## Degree of spin polarisation near the Fermi level, density of states near the Fermi level and maximum atomic spin moment of crystals that contain zirconium

Using VASP with revTPSS, we obtained the degree of spin polarisation near the Fermi level, density of states near the Fermi level and maximum atomic spin moment of 6 crystals that contain zirconium, listed below. All structures had been relaxed with PBE before these calculations. Mean atomic masses are taken from the chemical formulas rather than from the calculations.

| crystal | degree of spin polarisation (%) | mean atomic mass (u) | DOS within 0.2 eV of the Fermi level (states/eV per atom) | max. spin moment of an atom (μB) |
|---|---|---|---|---|
| ZrCrN2 (P4/mmm) | 27.4 | 42.81 | 0.360 | 2.7 |
| ZrRuPb2O6 (P4/mmm) | 71.8 | 70.27 | 0.263 | 1.4 |
| Zr2VPd3Si3 (Amm2) | 7.9 | 70.77 | 0.425 | 1.1 |
| ZrCo (CsCl type) | 60.3 | 75.08 | 0.683 | 1.2 |
| Zr3Mn3Sn2 (P-6m2) | 2.4 | 84.49 | 0.885 | 3.4 |
| Zr2VIr3Si3 (Amm2) | 5.0 | 99.37 | 0.503 | 1.4 |

Among these crystals, Zr3Mn3Sn2 has the highest density of states near the Fermi level (0.885 states/eV per atom) and ZrRuPb2O6 the lowest (0.263 states/eV per atom). As a general tendency, the density of states near the Fermi level is higher in crystals whose mean atomic mass is higher. An exception appears for ZrRuPb2O6 and ZrCrN2, where ZrRuPb2O6 has the higher mean atomic mass (70.27 u against 42.81 u) but a lower density of states near the Fermi level (0.263 states/eV per atom against 0.360 states/eV per atom).